### Results for crystals of space group P4/mmm that contain fluorine: minimum direct gaps

This table contains minimum direct gaps of 6 crystals of space group P4/mmm that contain fluorine, computed at the PBE0@PBE level with GPAW. The crystal structures had been relaxed beforehand with r2SCAN. The mean atomic mass is not a calculated result. It follows directly from the chemical formula.

| crystal | mean atomic mass (u) | minimum direct gap (eV) |
|---|---|---|
| TaO2F | 58.0 | 5.1 |
| Na2ClF | 25.1 | 7.9 |
| K2PdF4 | 37.2 | 4.1 |
| NbO2F | 36.0 | 4.6 |
| Li2ClF | 17.1 | 8.7 |
| CaF2 | 26.0 | 9.2 |

In general, the minimum direct gap is smaller where the mean atomic mass is higher. One exception is given by TaO2F and K2PdF4, with values of mean atomic mass of 58.0 u and 37.2 u and values of minimum direct gap of 5.1 eV and 4.1 eV. Here the crystal with the higher mean atomic mass, TaO2F, has the larger minimum direct gap.